The data set covers 18 crystals that contain gallium. Their minimum direct gap and volume per atom are computed values, from PBE+D3(BJ) calculations run in GPAW. Unlike the other columns, the mean atomic mass comes straight from the composition and involves no calculation of the crystal. Whether each of these crystals can be made is not shown by the calculations, and some of them exist only on paper.

```json
[
  {"crystal": "GaInCu2Te4", "structure": "I-4", "minimum direct gap (eV)": 0.279, "volume per atom (Å³)": 28.339, "mean atomic mass (u)": 102.8},
  {"crystal": "Ga4Te3Se", "structure": "P3m1", "minimum direct gap (eV)": 0.294, "volume per atom (Å³)": 28.600, "mean atomic mass (u)": 92.6},
  {"crystal": "Ga3Te2Se", "structure": "C2/m", "minimum direct gap (eV)": 0.784, "volume per atom (Å³)": 28.138, "mean atomic mass (u)": 90.6},
  {"crystal": "AlGa3Sb4", "structure": "P3m1", "minimum direct gap (eV)": 0.168, "volume per atom (Å³)": 28.835, "mean atomic mass (u)": 90.4},
  {"crystal": "GaIn5Se5S", "structure": "Cm", "minimum direct gap (eV)": 0.468, "volume per atom (Å³)": 27.860, "mean atomic mass (u)": 89.2},
  {"crystal": "Al2GaSb3", "structure": "P3m1", "minimum direct gap (eV)": 0.609, "volume per atom (Å³)": 28.938, "mean atomic mass (u)": 81.5},
  {"crystal": "Ga8Te2Se5S", "structure": "P3m1", "minimum direct gap (eV)": 0.386, "volume per atom (Å³)": 25.616, "mean atomic mass (u)": 77.5},
  {"crystal": "GaInSeS", "structure": "P6_3mc", "minimum direct gap (eV)": 0.595, "volume per atom (Å³)": 25.268, "mean atomic mass (u)": 73.9},
  {"crystal": "GaAs", "structure": "R-3m", "minimum direct gap (eV)": 0.364, "volume per atom (Å³)": 23.493, "mean atomic mass (u)": 72.3},
  {"crystal": "Ga6SeS5", "structure": "Cm", "minimum direct gap (eV)": 1.298, "volume per atom (Å³)": 22.285, "mean atomic mass (u)": 54.8},
  {"crystal": "GaS", "structure": "P6_3mc", "minimum direct gap (eV)": 1.567, "volume per atom (Å³)": 21.744, "mean atomic mass (u)": 50.9},
  {"crystal": "GaP", "structure": "zinc blende", "minimum direct gap (eV)": 1.724, "volume per atom (Å³)": 20.657, "mean atomic mass (u)": 50.3},
  {"crystal": "AlGa2InS6", "structure": "Cm", "minimum direct gap (eV)": 1.192, "volume per atom (Å³)": 20.353, "mean atomic mass (u)": 47.4},
  {"crystal": "AlGa2P3", "structure": "P3m1", "minimum direct gap (eV)": 1.842, "volume per atom (Å³)": 20.537, "mean atomic mass (u)": 43.2},
  {"crystal": "GaN", "structure": "zinc blende", "minimum direct gap (eV)": 1.551, "volume per atom (Å³)": 11.947, "mean atomic mass (u)": 41.9},
  {"crystal": "GaAlP2", "structure": "P3m1", "minimum direct gap (eV)": 1.659, "volume per atom (Å³)": 20.490, "mean atomic mass (u)": 39.7},
  {"crystal": "Ga3AlN4", "structure": "P3m1", "minimum direct gap (eV)": 2.159, "volume per atom (Å³)": 11.594, "mean atomic mass (u)": 36.5},
  {"crystal": "GaAlN2", "structure": "R3m", "minimum direct gap (eV)": 2.562, "volume per atom (Å³)": 11.227, "mean atomic mass (u)": 31.2}
]
```

There is a broad tendency for a larger volume per atom to go with a higher mean atomic mass. One counter-example is Al2GaSb3, whose volume per atom of 28.938 Å³ is larger than the 28.339 Å³ of GaInCu2Te4. Even so, its mean atomic mass is lower, at 81.5 u compared with 102.8 u.